Below are calculated formation energy, density, volume per atom and minimum direct gap for 9 crystals that contain oxygen. Method: HSE06, program: VASP.

| crystal | structure | formation energy (eV/atom) | density (g/cm³) | volume per atom (Å³) | minimum direct gap (eV) |
|---|---|---|---|---|---|
| BaGe2PbO6 | Fm-3m | -1.77 | 8.40 | 11.58 | 1.39 |
| SrGe2PbO6 | Fm-3m | -1.83 | 8.00 | 11.13 | 1.89 |
| Ba2HfTiO6 | P4/mmm | -3.40 | 7.34 | 13.51 | 3.45 |
| BaSnO3 | cubic perovskite | -2.30 | 7.19 | 14.04 | 3.03 |
| ZnSnO3 | I4/mcm | -1.27 | 6.58 | 11.71 | 2.23 |
| CaSnO3 | I4/mcm | -2.28 | 5.48 | 12.54 | 4.06 |
| Sr6GeO8 | Fm-3m | -2.58 | 4.80 | 16.76 | 3.33 |
| Ti2SiGeO8 | I-4m2 | -2.64 | 4.49 | 9.99 | 4.45 |
| SiGeO4 | P2_1 | -2.36 | 2.97 | 15.37 | 5.89 |

BaGe2PbO6 has the highest density in the table at 8.40 g/cm³, and SiGeO4 the lowest at 2.97 g/cm³. There is a rough inverse trend. A higher density usually comes with a smaller minimum direct gap. Compare Ba2HfTiO6 and ZnSnO3: Ba2HfTiO6 has a density of 7.34 g/cm³ and ZnSnO3 one of 6.58 g/cm³, so Ba2HfTiO6 has the higher density. Its minimum direct gap is larger, though: 3.45 eV for Ba2HfTiO6, 2.23 eV for ZnSnO3. For the 3 crystals that contain barium, the density averages 7.64 g/cm³. The others average 5.39 g/cm³.